Results for tin-doped crystals: change in volume per atom, substitution energy and distance to the site's neighbours

The change in volume per atom, substitution energy and distance to the site's neighbours reported here for 16 tin-doped crystals are calculated values. They were obtained with VASP 6.6.1, using PBE.

```json
[
  {"crystal": "NaBiH6", "crystal structure": "R-3", "defect": "Sn-doped, cell of 32 atoms", "change in volume (%)": -5.26, "substitution energy (eV)": -0.56, "mean distance to neighbours (Å)": 1.8597},
  {"crystal": "PdPb2", "crystal structure": "I4/mcm", "defect": "Sn-doped, cell of 24 atoms", "change in volume (%)": -0.61, "substitution energy (eV)": -0.21, "mean distance to neighbours (Å)": 3.4357},
  {"crystal": "YPtSb", "crystal structure": "half-Heusler", "defect": "Sn-doped, cell of 24 atoms", "change in volume (%)": 0.29, "substitution energy (eV)": 0.38, "mean distance to neighbours (Å)": 2.8579},
  {"crystal": "Rb2Sc2Bi2S", "crystal structure": "I4/mmm", "defect": "Sn-doped, cell of 35 atoms", "change in volume (%)": 0.34, "substitution energy (eV)": 0.60, "mean distance to neighbours (Å)": 3.0748},
  {"crystal": "InAgSe2", "crystal structure": "I-42d", "defect": "Sn-doped, cell of 32 atoms", "change in volume (%)": 0.72, "substitution energy (eV)": 0.76, "mean distance to neighbours (Å)": 2.7182},
  {"crystal": "NaLiNb2O6", "crystal structure": "R3", "defect": "Sn-doped, cell of 40 atoms", "change in volume (%)": 0.89, "substitution energy (eV)": 6.30, "mean distance to neighbours (Å)": 2.0561},
  {"crystal": "InCuO2", "crystal structure": "R-3m", "defect": "Sn-doped, cell of 28 atoms", "change in volume (%)": 0.93, "substitution energy (eV)": 0.46, "mean distance to neighbours (Å)": 2.1475},
  {"crystal": "HfTa2AlC2", "crystal structure": "P-6m2", "defect": "Sn-doped, cell of 36 atoms", "change in volume (%)": 0.97, "substitution energy (eV)": 0.62, "mean distance to neighbours (Å)": 3.0661},
  {"crystal": "Ga2InAs3", "crystal structure": "P3m1", "defect": "Sn-doped, cell of 36 atoms", "change in volume (%)": 1.24, "substitution energy (eV)": 1.52, "mean distance to neighbours (Å)": 2.7274},
  {"crystal": "NbAl2Ni", "crystal structure": "I-4m2", "defect": "Sn-doped, cell of 36 atoms", "change in volume (%)": 1.51, "substitution energy (eV)": 0.95, "mean distance to neighbours (Å)": 2.8395},
  {"crystal": "GaCuSe2", "crystal structure": "I-42d", "defect": "Sn-doped, cell of 32 atoms", "change in volume (%)": 2.35, "substitution energy (eV)": 1.23, "mean distance to neighbours (Å)": 2.7249},
  {"crystal": "CaAlSi", "crystal structure": "P-6m2", "defect": "Sn-doped, cell of 24 atoms", "change in volume (%)": 2.41, "substitution energy (eV)": 0.35, "mean distance to neighbours (Å)": 2.5783},
  {"crystal": "Ni3Si", "crystal structure": "Cu3Au type", "defect": "Sn-doped, cell of 32 atoms", "change in volume (%)": 2.68, "substitution energy (eV)": 1.46, "mean distance to neighbours (Å)": 2.5848},
  {"crystal": "Na2LiGaAs2", "crystal structure": "Cmce", "defect": "Sn-doped, cell of 24 atoms", "change in volume (%)": 2.92, "substitution energy (eV)": 1.65, "mean distance to neighbours (Å)": 2.8062},
  {"crystal": "NiSi2", "crystal structure": "fluorite", "defect": "Sn-doped, cell of 24 atoms", "change in volume (%)": 3.64, "substitution energy (eV)": 1.26, "mean distance to neighbours (Å)": 2.4862},
  {"crystal": "CrH2", "crystal structure": "fluorite", "defect": "Sn-doped, cell of 24 atoms", "change in volume (%)": 22.78, "substitution energy (eV)": 2.72, "mean distance to neighbours (Å)": 2.3753}
]
```

The distance to the site's neighbours is largest for Sn-doped PdPb2 (3.4357 Å) and smallest for Sn-doped NaBiH6 (1.8597 Å). A systematic dependence of the distance to the site's neighbours on the change in volume per atom cannot be identified from these data. When the crystals are divided according to whether they contain sodium, the mean distance to the site's neighbours is 2.2407 Å for the 3 that do and 2.7397 Å for those that do not. Only neutral defects were considered, with energies referenced to the pure elements as the source and sink of atoms.